Table of band gap, basal-plane lattice thermal conductivity at 300 K and volume per atom for crystals of space group R3m

For each of 10 crystals of space group R3m, the table gives band gap, basal-plane lattice thermal conductivity at 300 K and volume per atom. The values come from calculations with r2SCAN, carried out in the unnamed code.

```
crystal      band gap (eV)  basal-plane lattice thermal conductivity at 300 K (W/(m K))  volume per atom (Å³)
AlN                   4.47                                                        248.3                10.423
GaAl3N4               3.55                                                        168.6                10.666
GaN                   2.24                                                        176.9                11.372
InN                   0.00                                                         88.4                15.607
AlGa3P4               1.86                                                         61.4                20.334
Al2Ga3P5              1.88                                                         56.2                20.384
Zn5Se4S               1.89                                                         15.3                22.082
GaAl3As4              1.70                                                         54.5                22.854
CuGeAsTe              0.00                                                         12.5                24.547
Mg2BeCd2Te5           1.96                                                          3.6                32.131
```

Crystals with a higher basal-plane lattice thermal conductivity at 300 K tend to have a smaller volume per atom. Against the trend, GaN, although its basal-plane lattice thermal conductivity at 300 K (176.9 W/(m K)) is higher than that of GaAl3N4 (168.6 W/(m K)), has a volume per atom of 11.372 Å³, which is larger than the 10.666 Å³ of GaAl3N4. Mean basal-plane lattice thermal conductivity at 300 K: 170.6 W/(m K) for the 4 crystals that contain nitrogen, 33.9 W/(m K) for the rest. Along the series AlN 248.3 W/(m K), GaN 176.9 W/(m K), InN 88.4 W/(m K), the basal-plane lattice thermal conductivity at 300 K decreases at each step down the group. Across the table, the basal-plane lattice thermal conductivity at 300 K ranges from 3.6 W/(m K) for Mg2BeCd2Te5 to 248.3 W/(m K) for AlN.